Crystals that contain gallium: band gaps

The rows hold 16 crystals that contain gallium. Their band gaps are calculated values, obtained with TASK in GPAW. The geometries come from an earlier relaxation with PBEsol. The mean atomic mass is not a calculated result. It follows from the formula.

| crystal | mean atomic mass (u) | band gap (eV) |
|---|---|---|
| GaTlTeSe (Fmmm) | 120.17 | 1.191 |
| GaInSb2 (P-4m2) | 107.02 | 0.454 |
| GaInAs2 (P3m1) | 83.60 | 0.736 |
| Al2GaSb3 (I-4m2) | 81.49 | 1.570 |
| GaAs (wurtzite) | 72.32 | 1.639 |
| GaAs (zinc blende) | 72.32 | 1.632 |
| Ga2AgAuS4 (P222_1) | 71.57 | 1.542 |
| Ga4SbAsP2 (Cm) | 67.19 | 1.024 |
| Ga3As2P (Cc) | 65.00 | 2.134 |
| AlGa2InP4 (I-42m) | 50.64 | 2.458 |
| Zn2GaCuS4 (I-42m) | 49.03 | 2.550 |
| GaInO3 (R-3) | 46.51 | 3.345 |
| ScGaCu2O4 (P-3m1) | 38.22 | 1.857 |
| Al2GaP3 (I-4m2) | 36.10 | 2.484 |
| Al3GaP4 (Cm) | 34.32 | 2.525 |
| Sc2GaN3 (P-3m1) | 33.61 | 1.559 |

Where the band gap is larger, the mean atomic mass is mostly lower. AlGa2InP4 and Sc2GaN3 go against this. AlGa2InP4 has the larger band gap (2.458 eV against 1.559 eV) but the higher mean atomic mass (50.64 u against 33.61 u).